For 8 crystals of two elements, the elastic constant C12 and Poisson's ratio given here were calculated with MACE-MPA-0, using MACE.

```
crystal,structure,C12 (GPa),Poisson's ratio
TiAs,rock salt,17.86,0.237
LaP,rock salt,27.92,0.220
LuIn3,Cu3Au type,40.95,0.278
HfCu,CsCl type,103.99,0.331
WB2,P6/mmm,133.89,0.271
ZnNi,CsCl type,135.69,0.374
NiRu,P4/mmm,189.42,0.307
W6Mo,R-3,256.19,0.319
```

Where the elastic constant C12 is higher, the Poisson's ratio is mostly higher as well. NiRu goes against this trend. Its elastic constant C12 is higher than that of HfCu, 189.42 GPa against 103.99 GPa. Yet its Poisson's ratio is lower, 0.307 against 0.331. The tendency is broken again by W6Mo and ZnNi. With 256.19 GPa, the elastic constant C12 of W6Mo is higher than the 135.69 GPa of ZnNi, whereas its Poisson's ratio is lower, at 0.319 compared with 0.374. A similar elastic constant C12 does not mean a similar Poisson's ratio here: WB2 and ZnNi have elastic constants C12 of 133.89 GPa and 135.69 GPa, but Poisson's ratios of 0.271 and 0.374. The elastic constant C12 ranges from 17.86 GPa for TiAs to 256.19 GPa for W6Mo.